For 19 crystals that contain tellurium, we calculated the Debye temperature and elastic constant C11 with PET-OMat-S+D3(BJ), using UPET. The results are collected in the table below.

| crystal | elastic Debye temperature (K) | C11 (GPa) |
|---|---|---|
| ZnCdHgTe3 (P3m1) | 154.79 | 59.74 |
| Zn3HgTe4 (P3m1) | 181.35 | 68.17 |
| MgZnCd2Te4 (P3m1) | 164.70 | 58.17 |
| Zn3CdTe2Se2 (P3m1) | 199.56 | 72.96 |
| Cd2TeSe (R3m) | 152.94 | 63.46 |
| Hg6TeS5 (P31m) | 139.21 | 68.56 |
| Cd3Te2Se (P3m1) | 156.22 | 63.89 |
| ZnCdTe2 (P3m1) | 172.21 | 62.40 |
| Hg4Te3Se (P3m1) | 129.02 | 56.31 |
| Zn2HgTe2Se (I-4m2) | 190.33 | 80.63 |
| MgCd4TeS4 (I-4m2) | 198.74 | 81.92 |
| Cd4Te3Se (P-43m) | 151.33 | 51.75 |
| Zn6TeS5 (P31m) | 307.46 | 110.57 |
| Zn4Te3Se (P-43m) | 216.55 | 67.19 |
| CaTe2 (Pa-3) | 150.13 | 51.31 |
| Cd4Te2SeS (P-42m) | 162.64 | 57.22 |
| Hg4Te3Se (P-43m) | 131.50 | 48.84 |
| Zn4Te2SeS (P-42m) | 246.11 | 76.17 |
| Cd5TeSe4 (I-4m2) | 169.52 | 71.55 |

The highest Debye temperature belongs to Zn6TeS5, at 307.46 K. The lowest belongs to Hg4Te3Se (P3m1), at 129.02 K. As a rule, the elastic constant C11 tends to be higher where the Debye temperature is higher. Against the tendency, the elastic constant C11 of MgZnCd2Te4 is lower than that of Hg6TeS5 (58.17 GPa against 68.56 GPa), even though MgZnCd2Te4 has the higher Debye temperature (164.70 K against 139.21 K). For Zn4Te3Se 216.55 K, Cd4Te3Se 151.33 K, Hg4Te3Se (P-43m) 131.50 K, where one element moves down a group, the Debye temperature falls at every step.